Values of transverse speed of sound and formation energy were calculated for 6 crystals that contain oxygen using r2SCAN in VASP 6.6.1 and are tabulated here.

| crystal | transverse speed of sound (km/s) | formation energy (eV/atom) |
|---|---|---|
| Al4CN2O (I-42m) | 5.9 | −1.56 |
| GeSnO4 (P-42_1m) | 4.3 | −1.84 |
| GeSnO4 (Cmmm) | 4.2 | −1.86 |
| SrWO3 (cubic perovskite) | 3.2 | −2.58 |
| NbGaO4 (P2/c) | 3.8 | −2.61 |
| ZrHfSiGeO8 (I-4m2) | 4.1 | −3.17 |

Ranked by transverse speed of sound, the crystals largely follow the same ranking in formation energy, but the match is not exact. The tendency does not hold for ZrHfSiGeO8 and SrWO3. Although ZrHfSiGeO8 has a higher transverse speed of sound (4.1 km/s against 3.2 km/s), its formation energy is lower (−3.17 eV/atom against −2.58 eV/atom). Al4CN2O shows the highest formation energy in the table (−1.56 eV/atom). The lowest formation energy belongs to ZrHfSiGeO8 (−3.17 eV/atom).